Maximum zone-centre phonon frequency without LO shift, volume per atom and minimum optical phonon frequency for a set of crystals of two elements

Listed are 10 crystals of two elements together with their maximum zone-centre phonon frequency without LO shift, volume per atom and minimum optical phonon frequency. The numbers come from calculations with PBE, run in VASP. The mean atomic mass is not a calculated result. It follows directly from the chemical formula.

```
crystal              max. phonon at Γ, no LO shift (cm⁻¹)  mean atomic mass (u)  volume per atom (Å³)  min. optical phonon at Γ (cm⁻¹)
ZrH2 (fluorite)                                      1201                 31.08                  9.26                          1036.62
CuF (wurtzite)                                        421                 41.27                 12.08                           −59.01
CoGe (P2_13)                                          285                 65.78                 12.45                           133.96
Tl2O3 (R-3c)                                          481                 91.35                 15.06                            68.67
NbZn2 (cubic Laves)                                   322                 74.56                 15.16                            90.41
SiO2 (P4_12_12)                                      1173                 20.03                 15.36                            38.95
SnO2 (C222_1)                                         878                 50.24                 23.49                           −64.41
AuSn3 (Fm-3m)                                          88                138.28                 25.10                            41.82
ZnPb (Pmma)                                           144                136.29                 25.28                            30.69
InSe (I4/mcm)                                         220                 96.90                 29.05                           −35.62
```

The maximum zone-centre phonon frequency without LO shift mostly runs against the mean atomic mass. Crystals whose mean atomic mass is higher generally show a lower maximum zone-centre phonon frequency without LO shift. Compare Tl2O3 with CoGe. The mean atomic mass is 91.35 u for Tl2O3 and 65.78 u for CoGe, so Tl2O3 has the higher mean atomic mass. Even so, its maximum zone-centre phonon frequency without LO shift is higher: 481 cm⁻¹ against 285 cm⁻¹. At 1201 cm⁻¹, ZrH2 tops the table in maximum zone-centre phonon frequency without LO shift, while AuSn3 sits at the bottom with 88 cm⁻¹.

The phonon frequencies below follow the usual convention, with imaginary values printed as negative numbers. Their presence means this form of the structure is not stable.